### The onset of strong absorption and shear modulus of crystals that contain silver

Listed below are 11 crystals that contain silver together with their onset of strong absorption and shear modulus, as calculated in VASP 6.6.1 at the PBEsol level.

```
crystal,onset of absorption above 10 per μm (eV),shear modulus (GPa)
ScInAg2S4 (P2/m),2.36,11
Mg4GaInAg2S8 (Amm2),2.93,18
AlAgSe2 (I-42d),2.66,18
ScAg2BiS4 (P2/m),1.66,19
ScAg2SbS4 (P2/m),1.31,21
ScAg2AsS4 (P2/m),1.33,24
AlGa2Ag3S6 (P31c),2.06,29
AlGa2Ag3S6 (P31m),2.05,29
ScAgO2 (R-3m),2.79,40
Sc2AlAg3O6 (C2/m),2.74,46
ScAl2Ag3O6 (C2/m),2.76,55
```

The highest onset of strong absorption in the table belongs to Mg4GaInAg2S8, at 2.93 eV, and the lowest to ScAg2SbS4, at 1.31 eV. Knowing the shear modulus of a crystal here tells us little about its onset of strong absorption.

These results do not tell us which of the crystals can be made. Some of them exist only on paper.